Maximum shift of a host atom and outward shift of the neighbours for a set of point defects in crystals that contain silver

This table summarizes maximum shift of a host atom and outward shift of the neighbours of 14 point defects in crystals that contain silver, as computed at the r2SCAN level with VASP.

```
crystal     crystal structure                                               defect  max. shift of a host atom (Å)  mean outward shift of neighbours (Å)
GaCd2AgSe4             Pmn2_1           Se vacancy (site 2 of 3), cell of 31 atoms                            1.4                                -0.576
Ag5PS4Cl2                Amm2           Ag vacancy (3-fold site), cell of 35 atoms                            0.7                                -0.129
Ag12Sn3Sb                Pmm2           Sn vacancy (site 1 of 3), cell of 31 atoms                            0.1                                -0.065
Ag                       R-3m           Ag vacancy (site 2 of 2), cell of 26 atoms                            0.0                                -0.032
BaAgAs               P6_3/mmc                         As vacancy, cell of 23 atoms                            0.0                                 0.000
AlAg                   P4/mmm  Ag-on-Al antisite (next to 12 Al), cell of 24 atoms                            0.0                                 0.002
CdAg2GeTe4                I-4                  Ge-on-Cd antisite, cell of 32 atoms                            0.3                                 0.009
Ag6AuPd                P4/mmm                  Au-on-Pd antisite, cell of 32 atoms                            0.0                                 0.018
ZnAg3                P6_3/mmc                  Ag-on-Zn antisite, cell of 24 atoms                            0.0                                 0.026
BaAg2SnSe4               I222                  Ag-on-Sn antisite, cell of 32 atoms                            0.2                                 0.042
AgBr                rock salt                         Ag vacancy, cell of 31 atoms                            0.1                                 0.072
InAgSe2                 I-42d                  Se-on-Ag antisite, cell of 32 atoms                            0.8                                 0.081
AgGaS2                  I-42d                  Ag-on-Ga antisite, cell of 32 atoms                            0.2                                 0.161
Cs2InAgBr6              Fm-3m                         In vacancy, cell of 39 atoms                            0.3                                 0.289
```

Among all entries, the In vacancy in Cs2InAgBr6 has the largest outward shift of the neighbours at 0.289 Å, while the Se vacancy in GaCd2AgSe4 has the smallest at -0.576 Å. Within this table, maximum shift of a host atom gives little indication of outward shift of the neighbours. A mean outward shift of the neighbours of -0.151 Å is found for the 3 crystals that contain selenium. The remaining crystals average 0.032 Å.